Calculated density, density of states near the Fermi level and volume per atom for 7 crystals that contain antimony (PBEsol, VASP). The mean atomic mass is not a calculated result but follows from the formula.

```
crystal            density (g/cm³)  DOS within 0.2 eV of the Fermi level (states/eV per atom)  volume per atom (Å³)  mean atomic mass (u)
MgSnSb2 (R3m)                  4.7                                                       0.17                  34.3                  96.6
Ga3BSb3N (Cm)                  5.8                                                       0.27                  21.5                  74.9
GaIn4Sb4N (Cm)                 6.0                                                       0.11                  28.4                 103.0
GeSb2Se4 (R-3m)                6.4                                                       0.32                  23.5                  90.3
Cr3NiSb4 (P-3m1)               7.8                                                       0.73                  18.7                  87.7
LaPd2Sb2 (P4/nmm)              8.9                                                       0.36                  22.3                 119.1
Co2Cu3AgSb2 (R3m)              9.1                                                       0.74                  15.0                  82.5
```

On the whole, crystals with a larger volume per atom have a lower density of states near the Fermi level, though not without exception. MgSnSb2 goes against this: its volume per atom is larger than that of GaIn4Sb4N (34.3 Å³ against 28.4 Å³), yet its density of states near the Fermi level of 0.17 states/eV per atom is higher than the 0.11 states/eV per atom of GaIn4Sb4N.

Calculations of this kind say nothing about whether each crystal can actually be made, and some of them are known only on paper.